## Table: electron affinity, band gap and ionisation energy of sheets that contain selenium

The following table covers 15 sheets that contain selenium. It shows their calculated electron affinity, band gap and ionisation energy, obtained with r2SCAN in VASP 6.6.1. The crystal structures were relaxed beforehand with PBE+D3(BJ), a different method from the one used for these values.

| crystal | form | electron affinity (eV) | band gap (eV) | ionisation energy (eV) |
|---|---|---|---|---|
| ZrSe2 | 4 layers | 5.32 | 0.5 | 5.8 |
| Bi2Se3 | 2 layers | 5.01 | 0.7 | 5.8 |
| Sb2Se3 | 2 layers | 4.18 | 0.9 | 5.1 |
| Bi2TeSe2 | 3 layers | 4.75 | 0.9 | 5.7 |
| MoSeS | single layer | 3.96 | 1.8 | 5.7 |
| W5Se4S6 | single layer | 3.65 | 1.9 | 5.6 |
| Pt5Se8S2 | single layer | 4.42 | 1.5 | 6.0 |
| MgIn2Se4 | single layer | 4.33 | 1.3 | 5.6 |
| ZrSnSe3S | single layer | 5.24 | 1.1 | 6.3 |
| Y2Se3 | 3 layers | 4.75 | 2.1 | 6.8 |
| WMoSe4 | single layer | 3.74 | 1.6 | 5.4 |
| MoSe2 | single layer | 3.83 | 1.7 | 5.5 |
| GaSe | turned 180°, Se over Se | 3.75 | 2.1 | 5.9 |
| HfSe2 | 2 layers | 5.03 | 0.7 | 5.8 |
| SnSe2 | 2 layers | 5.32 | 0.9 | 6.3 |

Of the crystals in the table, 3 contain molybdenum. These have a mean band gap of 1.7 eV. The other crystals have a mean of 1.2 eV. For most crystals here, the electron affinity and the band gap change in opposite directions. A larger electron affinity usually comes with a smaller band gap. The tendency does not hold everywhere. Take Y2Se3 and WMoSe4. The electron affinity of Y2Se3 is 4.75 eV and that of WMoSe4 is 3.74 eV, so Y2Se3 has the larger electron affinity. Even so, the band gap of Y2Se3 is larger than that of WMoSe4, 2.1 eV compared with 1.6 eV.